# Calculated maximum gap near the Fermi level and maximum atomic spin moment of nitrogen vacancies

The table below lists the maximum gap near the Fermi level and maximum atomic spin moment of 13 nitrogen vacancies, calculated with HSE06@PBE in GPAW 26.7.0. The crystal structures had previously been relaxed with PBEsol.

```
crystal	crystal structure	defect	max. gap near the Fermi level (eV)	max. spin moment of an atom (μB)
Al2GaB3N6	Cm	N vacancy (next to 2 Al and 2 B), cell of 35 atoms	1.6	0.08
AlBN2	P3m1	N vacancy (1-fold site), cell of 35 atoms	2.9	0.11
Ge2N2O	Cmc2_1	N vacancy, cell of 29 atoms	1.7	0.11
AlN	wurtzite	N vacancy, cell of 47 atoms	3.2	0.11
GaAl3N4	Pm	N vacancy (site 1 of 4), cell of 31 atoms	2.9	0.14
SiGe3N4O2	P1	N vacancy (site 1 of 4), cell of 29 atoms	1.9	0.17
Si5GeN8	I-4	N vacancy (next to 1 Ge and 2 Si), cell of 27 atoms	1.7	0.17
Ge2SiN4	Pm	N vacancy (site 2 of 8), cell of 41 atoms	1.5	0.17
Si2N2O	Cmc2_1	N vacancy, cell of 29 atoms	2.2	0.18
Al3NO3	R-3m	N vacancy, cell of 55 atoms	3.0	0.18
Hf3Ge3N8	R3	N vacancy (next to 1 Ge and 2 Hf), cell of 27 atoms	1.5	0.20
Li12WMoN8	P-4m2	N vacancy (next to 6 Li and 1 Mo), cell of 43 atoms	1.5	0.34
CsCN	Amm2	N vacancy, cell of 35 atoms	3.8	0.76
```

A comparison of the maximum atomic spin moment with the maximum gap near the Fermi level reveals no clear trend for the crystals listed. The maximum atomic spin moment is largest for the N vacancy in CsCN (0.76 μB) and smallest for the N vacancy in Al2GaB3N6 (0.08 μB).